Calculated values of maximum atomic spin moment and band gap across crystals of three elements

Below we give the maximum atomic spin moment and band gap for 12 crystals of three elements, as calculated with LDA+U in VASP. A preceding relaxation with PBEsol provides the crystal structures used here. The mean atomic mass column reflects the composition only and is not a result of the calculations.

| crystal | structure | max. spin moment of an atom (μB) | band gap (eV) | mean atomic mass (u) |
|---|---|---|---|---|
| GaCuO2 | P3m1 | 0.11 | 0.000 | 41 |
| TiTaO4 | Cmmm | 0.43 | 0.000 | 49 |
| Ga2CuO4 | spinel | 0.56 | 0.000 | 38 |
| VNF | Cmmm | 1.52 | 0.000 | 28 |
| Sr2CrO4 | I4/mmm | 2.08 | 0.000 | 42 |
| MgCr2O4 | I4_1/amd | 2.87 | 2.695 | 27 |
| La2Mn2O7 | Fd-3m | 3.08 | 0.945 | 45 |
| Rb3CrBr6 | I4/mmm | 3.10 | 1.609 | 79 |
| NaCoF4 | Cmmm | 3.21 | 1.854 | 26 |
| Mg3MnO4 | C2/m | 4.55 | 2.593 | 24 |
| MnP2O6 | P-31m | 4.63 | 4.114 | 24 |
| GdGa3O6 | R3 | 6.86 | 2.730 | 46 |

A larger maximum atomic spin moment mostly goes with a larger band gap in this set. One exception is Rb3CrBr6: its maximum atomic spin moment is larger than that of MgCr2O4 (3.10 μB against 2.87 μB), yet its band gap is smaller (1.609 eV against 2.695 eV). For the 3 entries that contain manganese, the average maximum atomic spin moment comes to 4.09 μB, while the remaining entries average 2.30 μB.